### Crystals that contain bromine: minimum optical phonon frequency and shear modulus

This table covers 7 crystals that contain bromine. It shows minimum optical phonon frequency and shear modulus. These were computed with LDA, using VASP 6.6.1.

| crystal | min. optical phonon at Γ (cm⁻¹) | shear modulus (GPa) |
|---|---|---|
| Cs2Sn2Br3Cl3 (Cm) | 14.5 | 11 |
| MgSn2Br6 (P-31m) | 24.3 | 11 |
| CsBa2PBr2 (P-6m2) | 38.6 | 13 |
| CuSbBr4 (P2/m) | 41.7 | 10 |
| Li5Br2Cl3 (R-3m) | 51.7 | 25 |
| RbKIBr (R3m) | 66.1 | 8 |
| MoAsBr (R3m) | 149.9 | 40 |

Sorting by shear modulus gives no clear order in minimum optical phonon frequency. The two look unrelated in this set. The minimum optical phonon frequency ranges from 14.5 cm⁻¹ for Cs2Sn2Br3Cl3 to 149.9 cm⁻¹ for MoAsBr.